The values in this table come from CHGNet 0.3.0 calculations in the chgnet package and cover the distance to the site's neighbours and change in volume per atom of 11 point defects in crystals that contain sulfur.

```
crystal    crystal structure                                                              defect  mean distance to neighbours (Å)  change in volume (%)
Cu2SnS3                   Cc                                                              25% Hg                             2.60                   7.4
BaFe2S4               P6_322                                          Zn-doped, cell of 28 atoms                             2.33                   3.3
Ag2SO3                P2_1/c                                          Sb-doped, cell of 48 atoms                             1.97                   1.8
Cd2TeS                  P3m1                    11.1% Sb, +3% biaxial strain in the (0001) plane                             2.81                   0.9
MnGa2S4                  I-4                                                              10% Zn                             2.36                   0.4
MgCdTeS                 P3m1  Ga-doped, +1% biaxial strain in the (0001) plane, cell of 36 atoms                             2.61                  −0.4
RuS2                    Pnnm                                          Mn-doped, cell of 24 atoms                             2.31                  −0.8
KCrS2                   R-3m                                                            14.3% Sr                             3.06                  −1.1
Ni3Sn2S2                R-3m                                                            12.5% As                             2.69                  −2.2
Cu2ZnSnS4                I-4                                          Ni-doped, cell of 40 atoms                             2.22                  −2.4
CuS                 P6_3/mmc                                                             5.56% N                             1.91                  −3.2
```

We find no clear link between the distance to the site's neighbours and the change in volume per atom in this set. For Cu2SnS3 with 25% Hg and Ga-doped MgCdTeS, the change in volume per atom differs clearly (7.4 % and −0.4 %), although the distance to the site's neighbours is nearly the same (2.60 Å and 2.61 Å).